Results for crystals that contain ruthenium: net spin moment per atom and mean nearest-neighbour distance

The table below lists the net spin moment per atom and mean nearest-neighbour distance of 13 crystals that contain ruthenium, calculated with PBEsol in VASP.

| crystal | net moment per atom (μB) | mean nearest-neighbour distance (Å) |
|---|---|---|
| NbRuPb2O6 (I4/m) | 0.10 | 2.12 |
| RuSnPb2O6 (C2/m) | 0.20 | 2.11 |
| Rh3Ru5 (Im-3m) | 0.28 | 2.62 |
| CoNi2Ru (R-3m) | 0.62 | 2.48 |
| Co2NiRu3 (Cmmm) | 0.33 | 2.54 |
| LaRu3Pb2 (P6/mmm) | 0.10 | 2.81 |
| AlCo2Ru (Heusler) | 1.01 | 2.50 |
| ZnFe2Ru (Heusler) | 1.49 | 2.53 |
| LaTi2RuO6 (Cm) | 0.30 | 2.00 |
| HfVRuN3 (I4mm) | 0.08 | 2.02 |
| Fe4Co5NiRu2 (I4/mmm) | 1.22 | 2.47 |
| EuRu4Sb12 (Im-3) | 0.38 | 2.66 |
| Ni2RhRu (P3m1) | 0.07 | 2.49 |

The mean nearest-neighbour distance did not follow the net spin moment per atom in any clear way here.